The table lists the mean nearest-neighbour distance and density of 20 crystals of space group I4/mcm, calculated with MACE-MPA-0 in MACE. The mean atomic mass is not a calculated result but follows from the formula.

\begin{tabular}{lrrr}
\hline
crystal & mean atomic mass (u) & mean nearest-neighbour distance (Å) & density (g/cm³) \\
\hline
KHF2 & 19.5 & 1.57 & 2.245 \\
SrPdF4 & 45.0 & 2.11 & 4.706 \\
Mn2B & 40.2 & 2.14 & 7.542 \\
Ba3SiO5 & 57.8 & 2.15 & 5.494 \\
SrSbNO2 & 51.1 & 2.18 & 6.202 \\
BaSnO3 & 60.8 & 2.26 & 6.892 \\
Pd2B & 74.5 & 2.34 & 10.206 \\
CsAgF3 & 59.6 & 2.38 & 5.322 \\
SnS2 & 60.9 & 2.42 & 4.414 \\
CuIr2 & 149.3 & 2.42 & 18.043 \\
CuRh2 & 89.8 & 2.45 & 10.850 \\
NiMo2 & 83.5 & 2.48 & 9.992 \\
Mo5Si3 & 70.5 & 2.51 & 8.208 \\
Nb5Ge3 & 85.3 & 2.64 & 8.408 \\
In2Ni & 96.1 & 2.74 & 8.449 \\
Hf2Ir & 183.1 & 2.80 & 15.300 \\
Zr2Ir & 124.9 & 2.83 & 10.151 \\
Mg2Ge & 40.4 & 2.84 & 3.244 \\
PtPb2 & 203.2 & 2.98 & 13.788 \\
La5Si3 & 97.4 & 3.00 & 5.828 \\
\hline
\end{tabular}

The mean nearest-neighbour distance ranges from 1.57 Å for KHF2 to 3.00 Å for La5Si3. In most cases, a higher mean atomic mass goes with a larger mean nearest-neighbour distance. The tendency does not hold for CuIr2 and Mg2Ge. Although CuIr2 has the higher mean atomic mass, 149.3 u compared with 40.4 u, its mean nearest-neighbour distance of 2.42 Å is smaller than the 2.84 Å of Mg2Ge.